## Table of films with (001) faces with computed surface energy and mean nearest-neighbour distance

For 13 films with (001) faces, we calculated surface energy and mean nearest-neighbour distance with CHGNet 0.3.0 as implemented in the chgnet package, and the results are collected below.

| crystal | crystal structure | film | surface energy (J/m²) | mean nearest-neighbour distance (Å) |
|---|---|---|---|---|
| MoB(001) | Cmcm | 4.6 Å | 2.4 | 2.06 |
| Ni(001) | fcc | 3.5 Å | 2.1 | 2.42 |
| CoNi(001) | Fd-3m | 6.9 Å | 1.8 | 2.43 |
| TiPt8(001) | I4/mmm | 7.9 Å | 1.3 | 2.71 |
| Hf2TiN3(001) | Immm | 14.0 Å | 1.2 | 2.17 |
| CoSi(001) | P2_13 | 11.1 Å | 0.9 | 2.30 |
| TiGeO4(001) | P2_1/c | 7.4 Å | 0.8 | 1.86 |
| Ti(001) | fcc | 6.1 Å | 0.8 | 2.77 |
| ScN(001) | rock salt | 13.6 Å | 0.7 | 2.20 |
| CoS2(001) | Pa-3 | 8.1 Å | 0.5 | 2.17 |
| ErP(001) | rock salt | 5.6 Å | 0.4 | 2.71 |
| Ga(001) | Cmce | 4.6 Å | 0.4 | 2.47 |
| GaMo4S8(001) | F-43m | 9.8 Å | 0.3 | 2.33 |

In this table, the mean nearest-neighbour distance and the surface energy show no clear relation to each other. Looking at the surface energy, MoB(001) sits at the top with 2.4 J/m², while GaMo4S8(001) is at the bottom with 0.3 J/m².